Data set on crystals of space group I-42d that contain tellurium: lattice parameter c, mean nearest-neighbour distance and density

The table below lists the lattice parameter c, mean nearest-neighbour distance and density of 14 crystals of space group I-42d that contain tellurium, as calculated with r2SCAN in GPAW 26.7.0. No calculation is involved in the mean atomic mass, which is determined by the formula.

```
crystal  c (Å)  mean atomic mass (u)  mean nearest-neighbour distance (Å)  density (g/cm³)
Mg2TeS   12.01                 52.07                               2.5527             3.12
NaAlTe2  10.59                 76.29                               2.7457             3.74
LiAlTe2  11.81                 72.28                               2.6662             3.97
KGaTe2    9.37                 91.01                               2.8430             4.17
NaGaTe2  10.52                 86.98                               2.7435             4.29
LiGaTe2  11.80                 82.97                               2.6621             4.59
LiInTe2  12.64                 94.24                               2.7794             4.70
Ga2SnTe  12.47                 96.44                               2.6529             5.37
ZnCdTe2  12.53                108.25                               2.6913             5.72
Cu2TeS   10.99                 71.69                               2.3159             5.72
GaAgTe2  12.11                108.20                               2.6736             5.89
InCuTe2  12.47                108.39                               2.6425             5.96
TlCuTe2  12.63                130.78                               2.6567             6.95
GaAuTe2  12.26                130.47                               2.6716             7.23
```

Of the crystals listed, KGaTe2 has the largest mean nearest-neighbour distance, 2.8430 Å, and Cu2TeS has the smallest mean nearest-neighbour distance, 2.3159 Å. For the crystals listed here, the density and the mean nearest-neighbour distance appear to be unrelated.